Crystals of two elements: volume per atom and density

This table gives calculated values of the volume per atom and density for 14 crystals of two elements. The calculations used MEAM as implemented in LAMMPS. The column for mean atomic mass is derived from the formula rather than from the calculations.

```
crystal   structure  mean atomic mass (u)  volume per atom (Å³)  density (g/cm³)
FePd           R-3m                  81.1                13.685              9.8
FeNi           Cmmm                  57.3                11.516              8.3
TiPd3    Cu3Au type                  91.8                14.911             10.2
Fe4Ni          R-3m                  56.4                11.653              8.0
CrNi3        I4/mmm                  57.0                11.115              8.5
CuPd3        I4/mmm                  95.7                13.772             11.5
Fe2Ni     CdI2 type                  56.8                11.574              8.1
NiCu           Pmmn                  61.1                11.361              8.9
MnCo3          C2/m                  57.9                11.209              8.6
NbC        P6_3/mmc                  52.5                11.946              7.3
CoPd3    Cu3Au type                  94.5                13.622             11.5
CoPd3      P6_3/mmc                  94.5                13.627             11.5
NiCu           R-3m                  61.1                11.345              8.9
Co5Ni          P2/m                  58.9                11.027              8.9
```

The mean atomic mass generally follows the density. A higher density usually comes with a higher mean atomic mass, though not in every case. CrNi3 and FeNi go against this tendency. The density of CrNi3 is higher (8.5 g/cm³ against 8.3 g/cm³), while its mean atomic mass is lower: 57.0 u against 57.3 u. The lower density of FeNi comes from the room its atoms occupy. Its volume per atom is 11.516 Å³, compared with 11.115 Å³ for CrNi3, and this more than offsets the heavier atoms, because density is mean atomic mass over volume per atom. Grouping the table shows a mean density of 10.9 g/cm³ among the 5 crystals that contain palladium and of 8.4 g/cm³ among the remainder.